# Table of density, mean nearest-neighbour distance and net spin moment per atom for crystals of space group P3m1

Below are calculated density, mean nearest-neighbour distance and net spin moment per atom for 7 crystals of space group P3m1. The values come from PBE calculations run in VASP 6.6.1.

| crystal | density (g/cm³) | mean nearest-neighbour distance (Å) | net moment per atom (μB) |
|---|---|---|---|
| MgCu5O6 | 5.146 | 1.955 | 0.135 |
| Mg2Co3HgO6 | 6.741 | 2.071 | 0.517 |
| Fe3Se2S | 4.958 | 2.291 | 1.059 |
| CoNiCu | 8.925 | 2.473 | 0.732 |
| MnFeNi9Pt | 9.940 | 2.502 | 0.996 |
| Co7Pd3 | 9.789 | 2.509 | 1.310 |
| Co3Ag2Ru | 9.948 | 2.536 | 0.778 |

The mean nearest-neighbour distance ranges from 1.955 Å for MgCu5O6 to 2.536 Å for Co3Ag2Ru. Across the table, density and mean nearest-neighbour distance largely rise together. Compare MgCu5O6 and Fe3Se2S: density 5.146 g/cm³ and 4.958 g/cm³, mean nearest-neighbour distance 1.955 Å and 2.291 Å. Despite the higher density, MgCu5O6 has the smaller mean nearest-neighbour distance. With PBE, calculated volumes usually exceed measured ones a little. Densities are correspondingly a little low.